Point defects in crystals that contain zinc: change in volume per atom and maximum gap near the Fermi level

For 10 point defects in crystals that contain zinc, unnamed-code calculations at the PBEsol level give the change in volume per atom and maximum gap near the Fermi level shown below.

```
crystal      crystal structure                      defect  change in volume (%)  max. gap near the Fermi level (eV)
Mg2ZnCdO4                 P3m1                      25% Cl                 19.73                                 0.3
Cu2ZnSnS4                  I-4                       25% I                 13.95                                 0.5
ZnH4SeN2                  P2_1  In-doped, cell of 32 atoms                  5.85                                 1.5
ZnGaNO                  Pca2_1  Se-doped, cell of 32 atoms                  5.53                                 1.1
ZnS                   wurtzite                    5.56% Te                  2.23                                 1.9
Mg2Zn3S5                   R3m  Se-doped, cell of 30 atoms                  0.97                                 2.2
ZnAlGaSe4                  I-4  Ge-doped, cell of 35 atoms                  0.55                                 1.1
MgZn2Hg2Te5              I-4m2  Al-doped, cell of 50 atoms                  0.25                                 0.2
Zn3GaInO6                  R3m  Cd-doped, cell of 44 atoms                  0.22                                 1.0
Mg2Zn3Te5                  R3m   P-doped, cell of 40 atoms                 −1.80                                 1.4
```

The change in volume per atom is largest for Mg2ZnCdO4 with 25% Cl, at 19.73 %, and smallest for P-doped Mg2Zn3Te5, at −1.80 %. No clear link between change in volume per atom and maximum gap near the Fermi level appears here.